## Results for the effective hole mass and effective electron mass of crystals that contain barium

Using GPAW 26.7.0 and PBEsol, we determined the effective hole mass and effective electron mass of 9 crystals that contain barium. The table summarizes these results. The geometries were taken from an earlier relaxation with PBE. The mean atomic mass in the table was obtained directly from the formula and not from the calculations.

```
crystal              mean atomic mass (u)  hole mass (mₑ)  electron mass (mₑ)
Ba2NaLiBi2 (P-62m)                 120.42           0.134               0.073
Ba2NaLiP2 (P-62m)                   61.09           0.297               0.304
BaTiAl2O6 (P4/mmm)                  33.52           1.787               0.929
BaSrMg4Bi4 (P-3m1)                 115.81           0.089               0.036
Ba2NaLiAs2 (P-62m)                  75.74           0.244               0.179
BaZrAg2Te4 (Cmm2)                  119.34           0.562               0.461
BaSrHfTiO6 (Pmmm)                   54.73           1.231               0.647
Ba3ZrSn2O9 (P4/mmm)                 58.98           1.383               0.235
BaHfAl2O6 (P4/mmm)                  46.58           2.046               0.532
```

Crystals with a larger effective electron mass mostly showed a larger effective hole mass as well. Against this tendency, the effective electron mass of BaZrAg2Te4 (0.461 mₑ) exceeded that of Ba3ZrSn2O9 (0.235 mₑ), while the effective hole mass of BaZrAg2Te4, at 0.562 mₑ, was smaller than that of Ba3ZrSn2O9, at 1.383 mₑ. The mean effective electron mass was 0.586 mₑ among the 4 crystals that contain oxygen and 0.211 mₑ among the others.